The table below lists the lattice parameter a and density of 8 crystals of space group P2_1/m that contain oxygen, all calculated with PBE+D3(BJ) in the unnamed plane-wave code.

```json
[
  {"crystal": "Ta2O5", "a (Å)": 6.7030, "density (g/cm³)": 8.32},
  {"crystal": "Sn2PbO3", "a (Å)": 4.8408, "density (g/cm³)": 7.40},
  {"crystal": "CdBiBrO2", "a (Å)": 6.3946, "density (g/cm³)": 7.12},
  {"crystal": "CdBiClO2", "a (Å)": 6.0938, "density (g/cm³)": 6.78},
  {"crystal": "CdSnO2", "a (Å)": 5.0845, "density (g/cm³)": 6.38},
  {"crystal": "ZnSn2O3", "a (Å)": 6.0482, "density (g/cm³)": 5.60},
  {"crystal": "MgSnO2", "a (Å)": 4.9342, "density (g/cm³)": 4.61},
  {"crystal": "V2O5", "a (Å)": 6.3163, "density (g/cm³)": 3.71}
]
```

The lattice parameter a ranges from 4.8408 Å for Sn2PbO3 to 6.7030 Å for Ta2O5. Within this set, the density of a crystal gives little indication of its lattice parameter a. For the 4 crystals that contain tin, the lattice parameter a averages 5.2269 Å. The remaining entries average 6.3769 Å.